### Table of mean nearest-neighbour distance and density for crystals that contain boron

Using UPET and PET-MAD-S 1.6, we calculated the mean nearest-neighbour distance and density for 10 crystals that contain boron, and the table shows the results. Mean atomic masses need no calculations of this kind, since the formula fixes them.

```
crystal    structure  mean nearest-neighbour distance (Å)  density (g/cm³)  mean atomic mass (u)
Al2GaBAs4         Cm                               2.2986             4.33                    54
HfVB2         Pmc2_1                               2.0766             9.46                    63
SiB6           Pm-3m                               1.8430             2.23                    13
CoB             Pnma                               1.9382             7.69                    35
Sc2Al3BN6         Cm                               1.8186             3.42                    22
Al3B5As8          Pm                               2.0645             4.34                    46
B4C3            R-3m                               1.6149             2.90                    11
AlBAs2         P-4m2                               2.2264             4.29                    47
AlBSbP          Pmm2                               2.1971             4.15                    48
BNO2            Pmm2                               1.4306             2.53                    14
```

- Of all the crystals here, Al2GaBAs4 has the largest mean nearest-neighbour distance (2.2986 Å) and BNO2 the smallest (1.4306 Å).
- The mean atomic mass generally follows the mean nearest-neighbour distance. Crystals with a larger mean nearest-neighbour distance mostly show a higher mean atomic mass, even if not all of them do.
- AlBAs2 and HfVB2 go against this trend. AlBAs2 has the larger mean nearest-neighbour distance (2.2264 Å against 2.0766 Å), yet its mean atomic mass is lower, at 47 u against 63 u.